# Maximum zone-centre phonon frequency without LO shift, bulk modulus, density and formation energy of crystals of space group Pmm2

We collect here the maximum zone-centre phonon frequency without LO shift, bulk modulus, density and formation energy of 16 crystals of space group Pmm2. Each value was computed with MACE-MPA-0 using MACE.

\begin{tabular}{lrrrr}
\hline
crystal & max. phonon at Γ, no LO shift (cm⁻¹) & bulk modulus (GPa) & density (g/cm³) & formation energy (eV/atom) \\
\hline
CsTiSeO & 346.81 & 32.9 & 4.031 & -1.615 \\
Ti4TeO7 & 635.65 & 63.4 & 4.229 & -2.844 \\
AlGaSbAs & 307.13 & 55.8 & 4.589 & -0.266 \\
BaCaHf2O6 & 773.34 & 143.8 & 7.251 & -3.475 \\
Fe3Cu5 & 238.80 & 134.8 & 8.393 & 0.125 \\
Zn3Ni3Sn2 & 199.33 & 94.8 & 8.478 & -0.058 \\
TaNbSiC & 324.10 & 154.9 & 8.968 & -0.205 \\
CuAg5Sn2 & 141.69 & 68.2 & 9.361 & 0.015 \\
In2NiCuAg4 & 166.31 & 89.0 & 9.463 & 0.025 \\
Zr3Hf4Mn & 158.53 & 77.6 & 9.989 & 0.064 \\
MnFe2CoPd8 & 208.05 & 162.7 & 10.185 & -0.111 \\
CoNi6Pt & 265.86 & 213.0 & 10.842 & -0.013 \\
TaCo5CuRu & 228.59 & 196.4 & 10.889 & 0.022 \\
Fe5Ni4AgPt2 & 241.50 & 182.4 & 10.892 & -0.021 \\
Ta3Nb3Sn2 & 157.91 & 158.5 & 11.713 & -0.131 \\
TaCo8NiW2 & 257.38 & 251.7 & 12.602 & -0.120 \\
\hline
\end{tabular}

The bulk modulus ranges from 32.9 GPa for CsTiSeO to 251.7 GPa for TaCo8NiW2. Crystals with a higher density tend to have a higher bulk modulus. One exception concerns CuAg5Sn2 and BaCaHf2O6. Of the two, CuAg5Sn2 has the higher density, at 9.361 g/cm³ compared with 7.251 g/cm³. Its bulk modulus of 68.2 GPa is nevertheless lower than the 143.8 GPa found for BaCaHf2O6. The comparison of Zr3Hf4Mn with Fe3Cu5 gives a further counterexample. Although Zr3Hf4Mn has a higher density than Fe3Cu5 (9.989 g/cm³ against 8.393 g/cm³), its bulk modulus is lower (77.6 GPa against 134.8 GPa). Crystals that contain cobalt number 4 in this table. Their mean bulk modulus is 205.9 GPa, compared with 104.7 GPa for the others.